**Density, minimum optical phonon frequency and maximum zone-centre phonon frequency without LO shift of crystals that contain sodium**

Using SIESTA 5.4.2, I obtained the density, minimum optical phonon frequency and maximum zone-centre phonon frequency without LO shift of 12 crystals that contain sodium at the PBE level. These calculated values are listed in the table.

| crystal | structure | density (g/cm³) | min. optical phonon at Γ (cm⁻¹) | max. phonon at Γ, no LO shift (cm⁻¹) |
|---|---|---|---|---|
| NaBi | P4/mmm | 6.525 | 109.2 | 164 |
| NaHgP | P6_3mc | 5.510 | 20.8 | 237 |
| NaAgO | P4/nmm | 5.253 | -138.9 | 368 |
| Na3As | P6_3/mmc | 2.326 | 61.8 | 215 |
| Cs2NaBiF6 | Fm-3m | 5.128 | -41.2 | 452 |
| NaLiNb2O6 | R3 | 4.394 | 114.5 | 868 |
| NaCuO | half-Heusler | 4.405 | -96.8 | 291 |
| NaCdP | P6_3mc | 3.592 | 22.4 | 273 |
| Na2TaNbO6 | P4/mmm | 5.493 | -117.0 | 902 |
| NaRuO2 | R-3m | 5.805 | 185.7 | 486 |
| NaInO | half-Heusler | 4.381 | 26.6 | 181 |
| Na6ZnGa2 | R-3m | 2.339 | 41.8 | 229 |

Knowing the maximum zone-centre phonon frequency without LO shift of a crystal here gives no clear indication of its density. At 6.525 g/cm³, the density of NaBi is the highest in the table. The lowest density, 2.326 g/cm³, belongs to Na3As. In the phonon table, I list imaginary frequencies as negative numbers. Any negative entry therefore indicates that the structure is not stable in this form.